This table lists lattice parameter a, maximum zone-centre phonon frequency without LO shift and formation energy for 8 crystals with the rock-salt structure, all calculated with rev-vdW-DF2 in CP2K.

```
crystal  a (Å)  max. phonon at Γ, no LO shift (cm⁻¹)  formation energy (eV/atom)
ScN       4.50                                 295.2                     -2.2171
LaSe      6.10                                 181.8                     -2.0109
ZrN       4.60                                 493.9                     -1.9621
HfC       4.63                                 428.3                     -1.1485
ZrC       4.69                                 421.0                     -1.0035
TiC       4.32                                 521.4                     -0.9874
NbC       4.49                                 518.4                     -0.6335
VC        4.15                                 547.5                     -0.5576
```

There's a general trend here: the higher the formation energy, the higher the maximum zone-centre phonon frequency without LO shift, more or less. It doesn't hold for ZrC compared with ZrN. Its formation energy is higher (-1.0035 eV/atom against -1.9621 eV/atom), yet its maximum zone-centre phonon frequency without LO shift, at 421.0 cm⁻¹, is lower than that of ZrN, at 493.9 cm⁻¹. Of the crystals listed, 5 contain carbon. Their maximum zone-centre phonon frequency without LO shift averages 487.3 cm⁻¹, against 323.6 cm⁻¹ for the remaining ones. VC has the highest maximum zone-centre phonon frequency without LO shift here, 547.5 cm⁻¹. At the other end is LaSe, with 181.8 cm⁻¹. Here maximum zone-centre phonon frequency without LO shift neither rises nor falls all the way as one element moves down its group: TiC 521.4 cm⁻¹, ZrC 421.0 cm⁻¹, HfC 428.3 cm⁻¹.